**Data for point defects in crystals that contain cadmium: calculated maximum shift of a host atom, outward shift of the neighbours and defect formation energy**

This table collects calculated maximum shift of a host atom, outward shift of the neighbours and defect formation energy for 8 point defects in crystals that contain cadmium. The method throughout is PET-OMAD-S, and the program is UPET.

| crystal | crystal structure | defect | max. shift of a host atom (Å) | mean outward shift of neighbours (Å) | defect formation energy (eV) |
|---|---|---|---|---|---|
| ZnCd3Se4 | P-43m | Zn-on-Cd antisite, cell of 32 atoms | 0.15 | -0.2 | -0.1 |
| CdPb2SeS2 | P3m1 | S-on-Se antisite, cell of 24 atoms | 0.08 | -0.1 | 0.0 |
| Mg3Cd | P6_3/mmc | Mg-on-Cd antisite, cell of 24 atoms | 0.02 | 0.0 | 0.5 |
| Cd3Te2Se | C2 | Se vacancy, cell of 23 atoms | 1.20 | 0.0 | 2.0 |
| Cd3TeSe2 | Cmc2_1 | Se-on-Cd antisite (next to 3 Se and 1 Te), cell of 36 atoms | 0.25 | 0.1 | 2.4 |
| KCdCl3 | cubic perovskite | Cl vacancy, cell of 39 atoms | 0.41 | 0.1 | 2.0 |
| ZnCd2Te3 | I-4m2 | Te-on-Zn antisite, cell of 30 atoms | 0.45 | 0.3 | 2.2 |
| BaCdSnH2 | P3m1 | Sn vacancy, cell of 39 atoms | 0.63 | 0.6 | 2.2 |

As a rule, crystals with a larger outward shift of the neighbours also have a higher defect formation energy, though the tendency is not strict. The Te-on-Zn antisite in ZnCd2Te3 and the Se-on-Cd antisite in Cd3TeSe2 show an exception. The outward shift of the neighbours is larger for the Te-on-Zn antisite in ZnCd2Te3 (0.3 Å, against 0.1 Å for the Se-on-Cd antisite in Cd3TeSe2), yet the defect formation energy of the Te-on-Zn antisite in ZnCd2Te3 is lower: 2.2 eV against 2.4 eV. Only neutral defects are included. Their energies are given for exchange of atoms with the pure elements.